Distance to the site's neighbours, change in volume per atom and substitution energy of sulfur-doped crystals

This table holds 10 sulfur-doped crystals. The distance to the site's neighbours, change in volume per atom and substitution energy shown for each were calculated with SevenNet-0 in SevenNet 0.13.0.

```
crystal	crystal structure	defect	mean distance to neighbours (Å)	change in volume (%)	substitution energy (eV)
Tl5Te3	I4/mcm	S-doped, cell of 32 atoms	3.5591	2.5	0.01
PbF2	R-3m	S-doped, −3% biaxial strain in the (111) plane, cell of 24 atoms	3.0165	5.3	4.31
In3As2P	P3m1	S-doped, cell of 24 atoms	2.6702	0.7	-0.47
Y3SnC	Pm-3m	S-doped, cell of 35 atoms	2.6454	2.6	-2.38
InN	wurtzite	S-doped, cell of 36 atoms	2.5241	2.8	-0.45
TiTaCN	R3m	S-doped, cell of 28 atoms	2.4052	2.5	0.34
SrSiO3	cubic perovskite	S-doped, cell of 40 atoms	2.3222	7.6	4.00
Ti2CN	Pmmn	S-doped, cell of 32 atoms	2.3049	3.1	1.58
AlN	P6_3/mmc	S-doped, cell of 32 atoms	2.2286	5.3	3.04
Si3Ge3N8	R3	S-doped, cell of 28 atoms	2.1881	3.9	2.15
```

- The highest substitution energy in the table belongs to S-doped PbF2 (4.31 eV), the lowest to S-doped Y3SnC (-2.38 eV).
- On the whole, change in volume per atom rises with substitution energy in this table, though not in every case.
- There are exceptions, such as S-doped TiTaCN and S-doped InN: S-doped TiTaCN has the higher substitution energy (0.34 eV against -0.45 eV), yet its change in volume per atom is smaller (2.5 % against 2.8 %).

Each defect is neutral, and its energy counts atoms as exchanged with the pure elements.